# Calculated lattice parameter a and maximum zone-centre phonon frequency without LO shift of crystals of space group Pbca

These are my PBEsol results from the unnamed code for 8 crystals of space group Pbca, listing the lattice parameter a and maximum zone-centre phonon frequency without LO shift of each.

```json
[
  {"crystal": "ZnSb", "a (Å)": 6.15, "max. phonon at Γ, no LO shift (cm⁻¹)": 202},
  {"crystal": "ZnAs", "a (Å)": 5.63, "max. phonon at Γ, no LO shift (cm⁻¹)": 251},
  {"crystal": "In2O3", "a (Å)": 5.52, "max. phonon at Γ, no LO shift (cm⁻¹)": 595},
  {"crystal": "SnO2", "a (Å)": 5.50, "max. phonon at Γ, no LO shift (cm⁻¹)": 734},
  {"crystal": "ZrO2", "a (Å)": 5.53, "max. phonon at Γ, no LO shift (cm⁻¹)": 780},
  {"crystal": "GeO2", "a (Å)": 5.01, "max. phonon at Γ, no LO shift (cm⁻¹)": 814},
  {"crystal": "TiO2", "a (Å)": 5.12, "max. phonon at Γ, no LO shift (cm⁻¹)": 844},
  {"crystal": "SiO2", "a (Å)": 4.69, "max. phonon at Γ, no LO shift (cm⁻¹)": 965}
]
```

SiO2 has the highest maximum zone-centre phonon frequency without LO shift in the table at 965 cm⁻¹, and ZnSb has the lowest maximum zone-centre phonon frequency without LO shift at 202 cm⁻¹. I see a tendency for a higher maximum zone-centre phonon frequency without LO shift to come with a smaller lattice parameter a, with a few entries that don't follow it. It doesn't hold for every pair. For ZrO2 I get a maximum zone-centre phonon frequency without LO shift of 780 cm⁻¹ and a lattice parameter a of 5.53 Å, for In2O3 a maximum zone-centre phonon frequency without LO shift of 595 cm⁻¹ and a lattice parameter a of 5.52 Å, so ZrO2 has the higher maximum zone-centre phonon frequency without LO shift but its lattice parameter a is larger. If you follow one element down its group, SiO2 965 cm⁻¹, GeO2 814 cm⁻¹, SnO2 734 cm⁻¹, the maximum zone-centre phonon frequency without LO shift goes down at each step.